### Results for crystals of space group I-42d: band gaps

For 12 crystals of space group I-42d I calculated the band gaps with TASK, using GPAW, and the following table sets out the results. The geometries used here come from an earlier relaxation with r2SCAN, which is a different method. I have included the mean atomic mass, but it was not calculated in the same sense as the other columns. It comes from the formula alone.

```
crystal	mean atomic mass (u)	band gap (eV)
LiGaS2	35.20	4.683
InCuTe2	108.39	0.784
AgInTe2	119.47	1.022
SnSe2	92.22	2.401
HfSe2	112.14	2.811
LiGaSe2	58.65	3.642
LiAlSe2	47.97	4.677
GaAgTe2	108.20	1.189
ScAgSe2	77.69	2.434
InAgSe2	95.16	1.032
AgBSe2	69.16	2.771
InAlN2	42.45	2.326
```

Where the mean atomic mass is higher, the band gap is mostly smaller. Compare HfSe2 and InAlN2. The mean atomic mass is 112.14 u for HfSe2 and 42.45 u for InAlN2, the band gap 2.811 eV and 2.326 eV. Here the crystal with the higher mean atomic mass has the larger band gap, contrary to the trend. Splitting the table into the 3 crystals that contain lithium and the rest, I find mean values of band gap of 4.334 eV and 1.863 eV. If we sort the table by band gap, InCuTe2 comes at one end with 0.784 eV and LiGaS2 at the other with 4.683 eV.